**Crystals that contain nitrogen: Young's modulus, longitudinal speed of sound, volume per atom and elastic constant C33**

For 7 crystals that contain nitrogen, the table gives the Young's modulus, longitudinal speed of sound, volume per atom and elastic constant C33 that SevenNet-l3i5+D3(BJ) calculations in SevenNet 0.13.0 yield.

| crystal | Young's modulus (GPa) | longitudinal speed of sound (km/s) | volume per atom (Å³) | C33 (GPa) |
|---|---|---|---|---|
| Al5GaN6 (R3) | 283.53 | 9.62 | 10.6 | 361.34 |
| Ga3In2As4N (R3m) | 59.25 | 4.00 | 22.5 | 122.87 |
| Sc8AlGaN10 (R-3m) | 300.64 | 8.95 | 10.7 | 417.52 |
| RbInH8N4 (P4/n) | 21.91 | 3.11 | 11.1 | 28.83 |
| GaAlN2 (P3m1) | 263.91 | 8.34 | 10.9 | 363.56 |
| ZnGeN2 (R3m) | 190.48 | 6.70 | 11.7 | 319.16 |
| GaIn4N5 (I-4) | 141.73 | 5.62 | 14.9 | 177.64 |

The longitudinal speed of sound and the volume per atom tend to move in opposite directions: a higher longitudinal speed of sound usually comes with a smaller volume per atom. The tendency does not hold for GaIn4N5 and RbInH8N4. Although GaIn4N5 has a higher longitudinal speed of sound (5.62 km/s against 3.11 km/s), its volume per atom is larger than that of RbInH8N4 (14.9 Å³ against 11.1 Å³). The 3 crystals that contain indium have a mean volume per atom of 16.2 Å³, the others a mean of 11.0 Å³.